For 15 crystals that contain phosphorus, the table reports Young's modulus, effective hole mass and mean nearest-neighbour distance. All entries come from PBEsol calculations run in the unnamed code.

```
crystal	Young's modulus (GPa)	hole mass (mₑ)	mean nearest-neighbour distance (Å)
Na4Mg4Sb3P (Cm)	31.39	0.2	2.7940
Ba3Na3Bi2P (P-6)	47.59	0.2	3.2367
Al3In3Sb2As3P (P31m)	74.95	0.1	2.5097
In7AsP6 (Cm)	81.23	0.1	2.5502
In5BP6 (Cm)	98.60	0.2	2.2967
Ga4Cu2P2SeS3 (C2)	103.48	0.2	2.3058
Al3GaIn2P6 (P31m)	103.69	0.3	2.3852
Ga6SbAs2P3 (Pm)	111.25	0.1	2.3929
AlGa2AsP2 (P3m1)	118.77	0.2	2.3720
Al6GaBP8 (F-43m)	130.65	0.3	2.2511
Al2Ga4P5N (C2)	138.60	0.3	2.1909
Ga6PN5 (Cm)	198.06	0.4	1.7922
AgPN2 (I-42d)	218.70	1.3	1.8237
GaB5P6 (P31m)	300.89	0.3	1.9936
B6SbP5 (P31m)	333.99	0.4	1.9776
```

Sorting by mean nearest-neighbour distance shows a tendency: the larger the mean nearest-neighbour distance, the lower the Young's modulus, with some departures. Ga6SbAs2P3 and In5BP6 run against this tendency: Ga6SbAs2P3 has the larger mean nearest-neighbour distance of the two (2.3929 Å against 2.2967 Å), yet its Young's modulus is higher (111.25 GPa against 98.60 GPa). The comparison of GaB5P6 with Ga6PN5 runs against the tendency too: mean nearest-neighbour distance is 1.9936 Å for GaB5P6 and 1.7922 Å for Ga6PN5, so GaB5P6 has the larger mean nearest-neighbour distance, but Young's modulus is 300.89 GPa for GaB5P6 and 198.06 GPa for Ga6PN5, which makes it higher for GaB5P6. At 333.99 GPa, the Young's modulus of B6SbP5 is the highest listed. Na4Mg4Sb3P sits at the other end with 31.39 GPa. Of the entries, 4 contain boron. Their mean Young's modulus is 216.03 GPa, against 111.61 GPa for the remainder.